**Formation energy and density for a set of crystals that contain silicon**

Here are the formation energy and density I calculated for 10 crystals that contain silicon, using PBE as implemented in SIESTA 5.4.2.

```
crystal              formation energy (eV/atom)  density (g/cm³)
Si2GeC (R3m)                             0.3768            3.716
CuAgSi (P6_3/mmc)                        0.1872            7.270
SrAl2Si2 (P-3m1)                        -0.3401            2.876
CoNi6IrSi4Ge4 (Pm)                      -0.3788            7.846
Ni4Si3Ge (P2_1)                         -0.4219            6.450
TaSi2 (Fddd)                            -0.4527            8.872
HfTi3Si8 (Imm2)                         -0.5729            5.054
NiRuSi2 (P2_1)                          -0.5946            7.234
Zr4Ti2NbMoSi8 (Cm)                      -0.7353            5.525
Mg2Zn2SiSnO8 (Imm2)                     -2.0521            4.886
```

No crystal in the table has a formation energy above that of Si2GeC, which is 0.3768 eV/atom, or below that of Mg2Zn2SiSnO8, which is -2.0521 eV/atom. As far as this table goes, the density shows no clear dependence on the formation energy.